### Calculated elastic constant C12, elastic constant C13 and Debye temperature of crystals of space group R3m

We calculated the elastic constant C12, elastic constant C13 and Debye temperature of 9 crystals of space group R3m with PET-OMat-S, using UPET, and list them in the following table. Unlike the calculated columns, the mean atomic mass comes from the formula.

| crystal | C12 (GPa) | mean atomic mass (u) | C13 (GPa) | elastic Debye temperature (K) |
|---|---|---|---|---|
| ZnIn3Pt2 | 78.11 | 133 | 76 | 146.8 |
| Ga3InBBi5 | 25.08 | 138 | 24 | 158.7 |
| AlIn3Sb3As | 35.30 | 101 | 46 | 213.8 |
| CaHfPN | 72.66 | 66 | 71 | 414.1 |
| NiGeTeS | 44.24 | 73 | 55 | 266.5 |
| GaIn2As2P5 | 66.56 | 60 | 22 | 256.3 |
| Al4GaAs5 | 39.09 | 55 | 31 | 369.1 |
| GaIn3Sb4 | 26.86 | 113 | 21 | 186.9 |
| CaFe4HgO8 | 90.79 | 42 | 83 | 430.0 |

The Debye temperature is highest for CaFe4HgO8, at 430.0 K, and lowest for ZnIn3Pt2, at 146.8 K. A higher Debye temperature mostly goes with a lower mean atomic mass, though not in every case. The trend does not hold for Ga3InBBi5 and ZnIn3Pt2, among others: Ga3InBBi5 has the higher Debye temperature of the two (158.7 K against 146.8 K) but a higher mean atomic mass (138 u against 133 u). For the 5 crystals that contain indium, the mean Debye temperature comes to 192.5 K. The other crystals average 369.9 K.